## Computed refractive index at 589 nm and extinction coefficient at 193 nm of crystals that contain oxygen

We calculated the refractive index at 589 nm and extinction coefficient at 193 nm of 9 crystals that contain oxygen. The method was r2SCAN+rVV10, and the program was VASP 6.6.1. The results are in the table. The crystal structures had been relaxed with r2SCAN before these calculations.

| crystal | structure | refractive index at 589 nm | extinction coefficient at 193 nm |
|---|---|---|---|
| LaSO | Cmce | 2.49 | 1.2 |
| CaNbVO6 | Cm | 2.41 | 1.3 |
| ScAl2Ag3O6 | C2/m | 2.51 | 1.0 |
| Sc2AlAg3O6 | C2/m | 2.51 | 1.0 |
| NbPbO3 | cubic perovskite | 0.42 | 1.4 |
| HfSnPb2O6 | P4/mmm | 2.51 | 1.6 |
| ScAgO2 | R-3m | 2.49 | 1.1 |
| HfPbO3 | cubic perovskite | 2.56 | 1.7 |
| AlAgO2 | R-3m | 2.46 | 1.1 |

The refractive index at 589 nm ranged from 0.42 for NbPbO3 to 2.56 for HfPbO3. Refractive index at 589 nm and extinction coefficient at 193 nm showed no clear relation in this table. A similar refractive index at 589 nm did not mean a similar extinction coefficient at 193 nm. ScAl2Ag3O6 and HfPbO3 had refractive index at 589 nm values of 2.51 and 2.56, but extinction coefficient at 193 nm values of 1.0 and 1.7.